I ran PBE calculations in Quantum ESPRESSO 7.5 for 11 crystals that contain oxygen, and the table below gives the band gap and formation energy that came out of them. Unlike the other columns, the mean atomic mass was not calculated but simply taken from the formula.

```
crystal            band gap (eV)  mean atomic mass (u)  formation energy (eV/atom)
ZrHfGe2O8 (I-4m2)          4.133                 45.25                     -2.5545
SrLa4PbO8 (Amm2)           3.021                 69.89                     -2.8909
Cs3NbO8 (I-42m)            2.870                 51.64                     -1.4080
ZrTiO4 (P2_1)              2.641                 33.85                     -3.1582
ZrTiO4 (Pmmm)              1.899                 33.85                     -3.1346
SrCd4PbO6 (Cmmm)           0.234                 70.04                     -1.0834
Al2SnPbO6 (P-3m1)          0.000                 47.59                     -1.8837
HfNbO4 (P2_1)              0.000                 55.90                     -2.9622
Ta3VO8 (Cmmm)              0.000                 60.15                     -2.6170
In3Ag5O4 (Cmmm)            0.000                 78.98                     -0.4500
In2CO (P-6m2)              0.000                 64.41                     -0.0687
```

In2CO comes out with the highest formation energy in the table (-0.0687 eV/atom), and ZrTiO4 (P2_1) with the lowest formation energy (-3.1582 eV/atom). The mean atomic mass and the formation energy broadly go together here, so that a higher mean atomic mass usually comes with a higher formation energy. SrLa4PbO8 and Cs3NbO8 go against the trend. With a mean atomic mass of 69.89 u, SrLa4PbO8 lies above Cs3NbO8 at 51.64 u, while its formation energy is lower, at -2.8909 eV/atom against -1.4080 eV/atom. The same happens with HfNbO4 and ZrHfGe2O8. At 55.90 u, HfNbO4 has a higher mean atomic mass than ZrHfGe2O8 (45.25 u), but its formation energy (-2.9622 eV/atom) is still lower than that of ZrHfGe2O8 (-2.5545 eV/atom). If you separate out the 3 crystals that contain zirconium, their mean formation energy is -2.9491 eV/atom, against -1.6705 eV/atom for the remaining ones.

Calculations with PBE usually underestimate band gaps compared with measurements.